Table of mean nearest-neighbour distance and density for crystals of space group P4/mmm that contain copper

For 7 crystals of space group P4/mmm that contain copper, we calculated the mean nearest-neighbour distance and density with PET-OMat-S, using UPET 0.3.1. The results are collected in the table below.

```
crystal	mean nearest-neighbour distance (Å)	density (g/cm³)
RbCu4S3	2.4700	4.96
Al3CoCu2	2.5277	5.84
In2Cu	2.7783	7.39
ZnCu	2.5827	8.26
Zn2NiCu	2.5652	8.44
ScHfCu2	2.7914	8.49
TiCu2Au	2.6618	10.55
```

The mean nearest-neighbour distance ranges from 2.4700 Å for RbCu4S3 to 2.7914 Å for ScHfCu2. As a rule, the mean nearest-neighbour distance tends to be larger where the density is higher. Against the tendency, the mean nearest-neighbour distance of Zn2NiCu is smaller than that of In2Cu (2.5652 Å against 2.7783 Å), even though Zn2NiCu has the higher density (8.44 g/cm³ against 7.39 g/cm³).